Computed minimum direct gap and mean nearest-neighbour distance for crystals of space group P4/nmm

For this sheet I ran WC calculations in SIESTA 5.4.2 on 8 crystals of space group P4/nmm. The table gives the resulting minimum direct gap and mean nearest-neighbour distance. I obtained the mean atomic mass from the formula of each crystal, not from the calculations.

```
crystal  minimum direct gap (eV)  mean atomic mass (u)  mean nearest-neighbour distance (Å)
BaIF                        4.08                    94                                2.945
LaIO                        3.19                    94                                2.743
CsNaSe                      1.56                    78                                2.996
LaCuSO                      1.70                    63                                2.375
SrCdPF                      1.38                    63                                2.578
YN                          1.33                    51                                2.285
RbNaO                       0.99                    41                                2.347
LiBeP                       1.56                    16                                2.342
```

The mean nearest-neighbour distance ranges from 2.285 Å for YN up to 2.996 Å for CsNaSe. Crystals with a higher mean atomic mass mostly have a larger mean nearest-neighbour distance as well. One counterexample is LaIO compared with CsNaSe. Its mean atomic mass is higher (94 u versus 78 u), while its mean nearest-neighbour distance is smaller (2.743 Å versus 2.996 Å).